### Crystals of space group R3m: calculated elastic constant C12, Young's modulus and elastic constant C11

In the following table you will find 10 crystals of space group R3m together with their elastic constant C12, Young's modulus and elastic constant C11. All of these numbers were calculated with PET-OMAD-S in UPET.

| crystal | C12 (GPa) | Young's modulus (GPa) | C11 (GPa) |
|---|---|---|---|
| CaZnGaPt | 93 | 69.94 | 147.7 |
| TiCdP2 | 72 | 39.91 | 95.7 |
| Ga2CS | 58 | 141.80 | 211.9 |
| B2SbAs | 57 | 199.32 | 228.9 |
| Al7As5P2 | 47 | 95.99 | 129.8 |
| AuSbTe2 | 46 | 49.32 | 87.5 |
| Zn8Hg2Te4SeS5 | 38 | 58.43 | 85.0 |
| In5Sb3As2 | 31 | 54.44 | 77.7 |
| Ti4SeS7 | 31 | 70.71 | 85.7 |
| SnTe | 20 | 55.72 | 72.6 |

Crystals with a higher elastic constant C12 mostly have a higher elastic constant C11 as well. CaZnGaPt and B2SbAs go against this: with 93 GPa against 57 GPa, CaZnGaPt has the higher elastic constant C12, while its elastic constant C11 (147.7 GPa) is lower than that of B2SbAs (228.9 GPa).